**Crystals of space group P-6m2 and their calculated lattice parameter a and extinction coefficient at 193 nm**

Calculations with r2SCAN in VASP supply the lattice parameter a and extinction coefficient at 193 nm of 7 crystals of space group P-6m2, and these values make up the table below.

| crystal | a (Å) | extinction coefficient at 193 nm |
|---|---|---|
| Mg2Cu2AsP | 3.9823 | 2.12 |
| Mg5HgO6 | 3.5871 | 0.44 |
| Cd2Cu2AsP | 4.0139 | 2.16 |
| Mg5CdO6 | 3.5782 | 0.37 |
| Mg5ZnO6 | 3.4772 | 0.31 |
| Ca2Cu2AsP | 4.0915 | 1.64 |
| Ba2Cu2AsP | 4.2691 | 1.79 |

Of the crystals in the table, Cd2Cu2AsP has the highest extinction coefficient at 193 nm, at 2.16, and Mg5ZnO6 the lowest, at 0.31. On the whole, crystals with a larger lattice parameter a also have a higher extinction coefficient at 193 nm. Consider, as a counterexample, Ca2Cu2AsP and Mg2Cu2AsP. The lattice parameter a is 4.0915 Å for Ca2Cu2AsP and 3.9823 Å for Mg2Cu2AsP, whereas the extinction coefficient at 193 nm is 1.64 and 2.12, so the extinction coefficient at 193 nm of Ca2Cu2AsP is lower despite its larger lattice parameter a. The 3 crystals that contain oxygen have a mean extinction coefficient at 193 nm of 0.37, the others one of 1.93. The series Mg5ZnO6 0.31, Mg5CdO6 0.37, Mg5HgO6 0.44 differs only in one element, taken from successive rows of the same group. Along it, the extinction coefficient at 193 nm increases throughout. Calculations of this kind leave open whether every one of these crystals can be made, and some of them exist only on paper.